# Computed values for crystals that contain tin: volume per atom, density of states near the Fermi level, formation energy and Fermi velocity

The following table gathers 9 crystals that contain tin. For each of them, the volume per atom, density of states near the Fermi level, formation energy and Fermi velocity were obtained by calculation with PBE+D3(BJ) in CP2K 2026.2.

| crystal | volume per atom (Å³) | DOS within 0.2 eV of the Fermi level (states/eV per atom) | formation energy (eV/atom) | mean Fermi velocity (×10⁵ m/s) |
|---|---|---|---|---|
| SnC (rock salt) | 14.1 | 0.5 | 1.2860 | 6.525 |
| ZnSnN2 (P-6m2) | 15.2 | 0.3 | 0.7611 | 2.817 |
| CuSn (NiAs type) | 19.0 | 0.3 | 0.0115 | 11.327 |
| GeSnCS (R3m) | 19.8 | 0.3 | 0.5932 | 6.909 |
| AgAu2Sn (P-6m2) | 21.7 | 0.5 | 0.0592 | 7.826 |
| SnP (WC type) | 21.8 | 0.4 | 0.1204 | 10.605 |
| CdSnS2 (P4/mmm) | 22.1 | 0.2 | -0.5952 | 6.996 |
| SnP (I4mm) | 22.2 | 0.3 | -0.0614 | 13.368 |
| GeSnPbC (R3m) | 24.3 | 0.2 | 0.8261 | 4.726 |

A higher formation energy mostly goes together with a lower Fermi velocity in this table, although some crystals depart from this. One departure from the rule is found in SnC, whose formation energy of 1.2860 eV/atom is higher than the 0.7611 eV/atom of ZnSnN2, while its Fermi velocity of 6.525 ×10⁵ m/s is higher than the 2.817 ×10⁵ m/s of ZnSnN2. Among the 3 crystals that contain carbon, the mean formation energy is 0.9018 eV/atom. The remaining crystals have a mean of 0.0493 eV/atom.